This table collects calculated lattice parameter a and Fermi velocity for 19 crystals of the NiAs type, obtained with PBEsol in VASP 6.6.1.

```
crystal  a (Å)  mean Fermi velocity (×10⁵ m/s)
CdRh     4.318                           4.940
YSb      4.291                           5.218
MgAu     4.190                          10.245
AlI      4.139                           5.617
ZnTe     4.000                           5.706
GaBi     3.978                           9.887
InSe     3.973                           7.853
LiAs     3.945                           6.138
AuPd     3.942                           3.297
NbRu     3.842                           5.035
LuSe     3.746                           4.272
IrAs     3.734                           6.948
PtB      3.690                           5.474
HfSi     3.687                           4.464
SmY      3.566                           0.692
AgRu     2.705                           3.118
NiAg     2.687                           2.963
CoRh     2.610                           2.980
CoNi     2.446                           3.199
```

The largest lattice parameter a in the table belongs to CdRh (4.318 Å), the smallest to CoNi (2.446 Å). Where the Fermi velocity is higher, the lattice parameter a is usually larger too. Compare IrAs and CdRh: the Fermi velocity is 6.948 ×10⁵ m/s for IrAs and 4.940 ×10⁵ m/s for CdRh, yet the lattice parameter a of IrAs, 3.734 Å, is smaller than that of CdRh, 4.318 Å.